### Calculated distance to the site's neighbours and change in volume per atom of sulfur-doped crystals

The table below lists 7 sulfur-doped crystals with their distance to the site's neighbours and change in volume per atom. All values were calculated with PBEsol in VASP 6.6.1.

| crystal | crystal structure | defect | mean distance to neighbours (Å) | change in volume (%) |
|---|---|---|---|---|
| PdSbSe | P2_13 | S-doped, cell of 24 atoms | 2.546 | -0.8 |
| AlGaInSb3 | P3m1 | S-doped, cell of 24 atoms | 2.536 | -1.7 |
| YSc2N3 | P2/m | S-doped, cell of 24 atoms | 2.472 | 3.7 |
| Al4SbP3 | R3m | S-doped, cell of 32 atoms | 2.461 | -0.3 |
| HfC | I4/mmm | S-doped, +0.5% biaxial strain in the (001) plane, cell of 32 atoms | 2.440 | 1.1 |
| TiTa2C3 | P-3m1 | S-doped, cell of 24 atoms | 2.423 | 3.8 |
| ZrTi2CN2 | I4mm | S-doped, cell of 30 atoms | 2.382 | 3.8 |

Crystals with a larger change in volume per atom tend to have a smaller distance to the site's neighbours, though not in every case. Not every pair follows this. For S-doped PdSbSe the change in volume per atom is -0.8 % and the distance to the site's neighbours is 2.546 Å. For S-doped AlGaInSb3 they are -1.7 % and 2.536 Å. So the larger change in volume per atom here comes with the larger distance to the site's neighbours. Averaged over the 3 crystals that contain antimony, the change in volume per atom is -0.9 %, compared with 3.1 % for the rest.